The formation energy and band gap of crystals of space group C2/m that contain oxygen compared

Consider the 8 crystals of space group C2/m that contain oxygen in the table below, whose formation energy and band gap have been obtained from PBEsol calculations run in VASP. Unlike the other columns, the mean atomic mass needs no calculation of this kind, since it follows from the formula.

```
crystal    formation energy (eV/atom)  mean atomic mass (u)  band gap (eV)
GaCuSiO4                      -1.7550                  32.2           0.21
Sr3Pt2O7                      -1.7527                  63.8           0.00
SrW2O6                        -2.4422                  61.3           1.28
NaCu7O4                       -0.5299                  44.3           0.86
Ti3VO8                        -2.9510                  26.9           0.00
CrPtO2                        -1.3921                  69.8           0.00
Li2Nb4O11                     -2.6319                  33.0           2.68
Pr2Ta2O9                      -3.0575                  60.6           0.00
```

The mean atomic mass does not follow the band gap in any obvious way here. We expect the band gaps from PBEsol to be somewhat smaller than measured ones, as is usually the case.